# Point defects in crystals that contain arsenic and their calculated change in volume per atom, substitution energy and distance to the site's neighbours

The table lists the change in volume per atom, substitution energy and distance to the site's neighbours of 8 point defects in crystals that contain arsenic, calculated with PET-OMAD-S in UPET.

```
crystal,crystal structure,defect,change in volume (%),substitution energy (eV),mean distance to neighbours (Å)
Al4InSbAs4,Imm2,"Si-doped, cell of 30 atoms",-0.586,0.9,2.4962
InAs,rock salt,"Se-doped, cell of 32 atoms",0.211,-1.0,2.8687
Nb4As3P,Cm,"C-doped, cell of 48 atoms",-1.000,2.4,2.3616
In3Sb2As,P-3m1,"P-doped, cell of 24 atoms",-0.777,0.1,2.7583
AlGa2As2N,Imm2,"Te-doped, cell of 30 atoms",1.851,0.5,2.6084
Al3Ga5As8,P3m1,"Ge-doped, cell of 48 atoms",0.091,0.8,2.4620
GaIn2SbAs2,P3m1,"Sn-doped, cell of 24 atoms",1.456,0.6,2.6674
AlInAsP,Pmm2,"Te-doped, cell of 32 atoms",2.152,0.2,2.7775
```

Of all entries, the substitution energy is highest for C-doped Nb4As3P, at 2.4 eV, and lowest for Se-doped InAs, at -1.0 eV. As a rule, though not without exception, the crystals with a higher substitution energy show a smaller distance to the site's neighbours. Si-doped Al4InSbAs4 and Ge-doped Al3Ga5As8 run against this tendency. The substitution energy of Si-doped Al4InSbAs4 is higher (0.9 eV against 0.8 eV), yet its distance to the site's neighbours is larger (2.4962 Å against 2.4620 Å).

Each defect is taken to be neutral, and the reference for exchanged atoms is the pure elements.